Outward shift of the neighbours and defect formation energy of point defects in crystals that contain bismuth

The outward shift of the neighbours and defect formation energy in the following table were computed in UPET 0.3.1 with PET-OMAD-S+D3(BJ), for 8 point defects in crystals that contain bismuth.

| crystal | crystal structure | defect | mean outward shift of neighbours (Å) | defect formation energy (eV) |
|---|---|---|---|---|
| BiSb3Te6 | R3m | Te vacancy (site 2 of 6), cell of 29 atoms | -0.2 | 1.479 |
| Bi3Te2Se | P3m1 | Se-on-Te antisite (site 4 of 4), cell of 36 atoms | -0.1 | -0.262 |
| BiSb3Te4S2 | R3m | Te vacancy (site 3 of 4), cell of 29 atoms | -0.2 | 1.652 |
| Bi6TeSe5 | P3m1 | Se vacancy (site 2 of 5), cell of 35 atoms | -0.3 | 1.621 |
| SnBiSbTe4 | – | Te vacancy (next to 3 Sb and 3 Sn), sheet, cell of 27 atoms | -0.3 | 1.767 |
| PbBi4Te7 | P-3m1 | Pb-on-Bi antisite (site 1 of 2), cell of 36 atoms | 0.0 | -0.077 |
| BiSb3Te5Se | Cm | Sb-on-Te antisite (site 2 of 5), cell of 30 atoms | -0.1 | 0.417 |
| BiSbTe2Se | R3m | Sb-on-Se antisite, cell of 35 atoms | 0.0 | 0.579 |

There is a general tendency for the outward shift of the neighbours to fall as the defect formation energy rises, though not in every case. The Sb-on-Se antisite in BiSbTe2Se and the Se-on-Te antisite in Bi3Te2Se go against this. The defect formation energy of the Sb-on-Se antisite in BiSbTe2Se is higher (0.579 eV against -0.262 eV), but its outward shift of the neighbours is larger than that of the Se-on-Te antisite in Bi3Te2Se (0.0 Å against -0.1 Å). Taking the 5 crystals that contain antimony on their own, their defect formation energy averages 1.179 eV, against 0.427 eV for the rest. The defect formation energy ranges from -0.262 eV for the Se-on-Te antisite in Bi3Te2Se to 1.767 eV for the Te vacancy in SnBiSbTe4.